Crystals with the antifluorite structure and their calculated minimum direct gaps

The table below lists the minimum direct gaps of 15 crystals with the antifluorite structure, as calculated with HSE06 in VASP 6.6.1. It should be mentioned that the crystal structures had been relaxed with PBEsol before these values were calculated. It should be kept in mind that the mean atomic mass follows from the formula alone and is not a computed result.

\begin{tabular}{lrr}
\hline
crystal & minimum direct gap (eV) & mean atomic mass (u) \\
\hline
Ba2Si & 0.33 & 100.92 \\
Ca2Pb & 1.14 & 95.79 \\
K2Pt & 2.34 & 91.09 \\
Rb2Se & 3.12 & 83.30 \\
Rb2S & 3.45 & 67.67 \\
Ca2Sn & 1.20 & 66.29 \\
Rb2O & 3.53 & 62.31 \\
K2Se & 3.27 & 52.39 \\
Mg2Ge & 1.77 & 40.41 \\
K2S & 3.66 & 36.75 \\
Li2Se & 4.51 & 30.95 \\
Na2O & 3.40 & 20.66 \\
Mg2C & 2.32 & 20.21 \\
Be2C & 5.16 & 10.01 \\
Li2O & 7.13 & 9.96 \\
\hline
\end{tabular}

On the whole, crystals with a higher mean atomic mass have a smaller minimum direct gap. One exception is Rb2O. Its mean atomic mass of 62.31 u exceeds the 20.21 u of Mg2C, while its minimum direct gap, at 3.53 eV, is larger than that of Mg2C, at 2.32 eV.